Calculated gap between filled and empty levels and defect formation energy for point defects in crystals that contain oxygen

Calculations with PBEsol, run in the unnamed code, gave the gap between filled and empty levels and defect formation energy of 6 point defects in crystals that contain oxygen, which are listed in the table.

```
crystal    crystal structure                                              defect  gap between filled and empty levels (eV)  defect formation energy (eV)
NaTi2BiO6                 R3   Bi-on-Ti antisite (6-fold site), cell of 40 atoms                                     0.000                         7.637
Li3TaO4               Pmn2_1                   Ta interstitial, cell of 33 atoms                                     0.336                         5.656
ZrHf2TiO8              P-42m                   Cu interstitial, cell of 49 atoms                                     0.000                         4.643
Li6PBrO5               F-43m                        Br vacancy, cell of 51 atoms                                     0.838                         4.319
NbVO5                     Cm  O vacancy (next to 1 Nb and 2 V), cell of 27 atoms                                     0.017                         2.478
Ge2SnO6                   C2                   Ge interstitial, cell of 37 atoms                                     1.657                         1.184
```

Of the crystals in the table, the Bi-on-Ti antisite in NaTi2BiO6 had the highest defect formation energy, at 7.637 eV, and the Ge interstitial in Ge2SnO6 the lowest defect formation energy, at 1.184 eV. A larger gap between filled and empty levels tended to go with a lower defect formation energy in this set. Against this tendency, the Ta interstitial in Li3TaO4 had a larger gap between filled and empty levels than the Cu interstitial in ZrHf2TiO8 (0.336 eV against 0.000 eV) but a defect formation energy that was higher (5.656 eV against 4.643 eV).

The defect energies were for neutral defects, with atoms added or removed by exchange with the pure elements.